## Worked example: volume per atom and lattice parameter c of crystals of space group Pnma that contain phosphorus

The following table contains calculated values of volume per atom and lattice parameter c for 8 crystals of space group Pnma that contain phosphorus. The calculations were carried out in the chgnet package with CHGNet 0.3.0. Unlike the other values, the mean atomic mass is not a calculated result. It is taken from the formula.

| crystal | volume per atom (Å³) | mean atomic mass (u) | c (Å) |
|---|---|---|---|
| FeCoP | 10.772 | 48.58 | 6.656 |
| MnCoP | 11.218 | 48.28 | 6.602 |
| CrCoP | 11.244 | 47.30 | 6.563 |
| FeP | 11.352 | 43.41 | 5.858 |
| MnP | 11.897 | 42.96 | 5.778 |
| NaMnPO4 | 12.363 | 24.70 | 5.036 |
| NbMnP | 13.163 | 59.61 | 7.204 |
| HfCoP | 13.655 | 89.47 | 7.035 |

As a rule, crystals with a higher mean atomic mass are seen to have a larger lattice parameter c as well, although there are exceptions. Not all crystals follow the trend, as HfCoP and NbMnP show. The mean atomic mass is higher for HfCoP (89.47 u versus 59.61 u), but the lattice parameter c of HfCoP, 7.035 Å, is smaller than that of NbMnP, 7.204 Å. The 4 crystals that contain cobalt have a mean lattice parameter c of 6.714 Å. For the others, a mean of 5.969 Å is found.